Calculated values: density of states near the Fermi level, maximum atomic spin moment and distance to the site's neighbours of point defects in crystals that contain cobalt

For 8 point defects in crystals that contain cobalt, the density of states near the Fermi level, maximum atomic spin moment and distance to the site's neighbours given below were calculated with PBEsol using the unnamed plane-wave code.

<table>
<tr><th>crystal</th><th>crystal structure</th><th>defect</th><th>DOS within 0.4 eV of the Fermi level (states/eV per atom)</th><th>max. spin moment of an atom (μB)</th><th>mean distance to neighbours (Å)</th></tr>
<tr><td>Co</td><td>fcc</td><td>Zr-doped, cell of 27 atoms</td><td>1.14</td><td>1.680</td><td>2.56</td></tr>
<tr><td>Al3CoNi2</td><td>P-3m1</td><td>Ga-doped, cell of 36 atoms</td><td>0.58</td><td>0.070</td><td>2.47</td></tr>
<tr><td>FeCo5</td><td>Cm</td><td>5% Ru</td><td>1.31</td><td>2.323</td><td>2.48</td></tr>
<tr><td>Fe2CoNi2</td><td>I4/mmm</td><td>Ga-doped, cell of 25 atoms</td><td>1.11</td><td>2.443</td><td>2.51</td></tr>
<tr><td>BaCo2Ge2</td><td>I4/mmm</td><td>25% Zn</td><td>0.72</td><td>0.481</td><td>2.45</td></tr>
<tr><td>CoPtO2</td><td>R-3m</td><td>Re-doped, cell of 28 atoms</td><td>0.37</td><td>0.743</td><td>1.94</td></tr>
<tr><td>CoCu4</td><td>C2/m</td><td>8.33% Ni</td><td>0.77</td><td>1.457</td><td>2.50</td></tr>
<tr><td>Nb2Co7Mo4</td><td>R3m</td><td>25% Fe</td><td>1.30</td><td>1.905</td><td>2.55</td></tr>
</table>

The distance to the site's neighbours ranges from 1.94 Å for Re-doped CoPtO2 to 2.56 Å for Zr-doped Co. The distance to the site's neighbours and the density of states near the Fermi level tend to rise together in this table. One departure from the trend concerns Zr-doped Co and FeCo5 with 5% Ru. The distance to the site's neighbours is 2.56 Å for Zr-doped Co and 2.48 Å for FeCo5 with 5% Ru, while the density of states near the Fermi level is 1.14 states/eV per atom and 1.31 states/eV per atom respectively, so the density of states near the Fermi level of Zr-doped Co is lower. A close match in distance to the site's neighbours between FeCo5 with 5% Ru (2.48 Å) and CoCu4 with 8.33% Ni (2.50 Å) does not extend to the density of states near the Fermi level, which is 1.31 states/eV per atom and 0.77 states/eV per atom respectively.